Substitution energy and maximum gap near the Fermi level of point defects in crystals that contain aluminium

These 9 point defects in crystals that contain aluminium are listed with their substitution energy and maximum gap near the Fermi level, which we calculated with PBEsol in VASP.

```
crystal,crystal structure,defect,substitution energy (eV),max. gap near the Fermi level (eV)
YAlN2,R-3m,"Zn-doped, cell of 28 atoms",4.01,1.04
Al4C3,R-3m,"P-doped, +1.5% biaxial strain in the (0001) plane, cell of 28 atoms",1.52,1.06
Ga3AlAs4,I222,"Sn-doped, +0.5% biaxial strain in the (100) plane, cell of 32 atoms",1.42,0.40
LaAlO3,R-3c,"Ta-doped, cell of 40 atoms",7.38,3.44
AlGaAg2Se4,I-4,"Ge-doped, cell of 32 atoms",1.51,0.30
ScAlO3,R32,"Ge-doped, cell of 40 atoms",5.20,2.77
InAlN2,Cm,"C-doped, +1% biaxial strain in the (10-10) plane, cell of 32 atoms",3.92,1.01
Al5GaN6,P3m1,"Mg-doped, cell of 48 atoms",3.37,3.44
Al2GaP3,C222,"Sn-doped, cell of 24 atoms",1.95,1.44
```

A higher substitution energy usually comes with a larger maximum gap near the Fermi level here, with some exceptions. Take Zn-doped YAlN2 and Mg-doped Al5GaN6: the substitution energy is higher for Zn-doped YAlN2 (4.01 eV against 3.37 eV), but the maximum gap near the Fermi level is smaller (1.04 eV against 3.44 eV).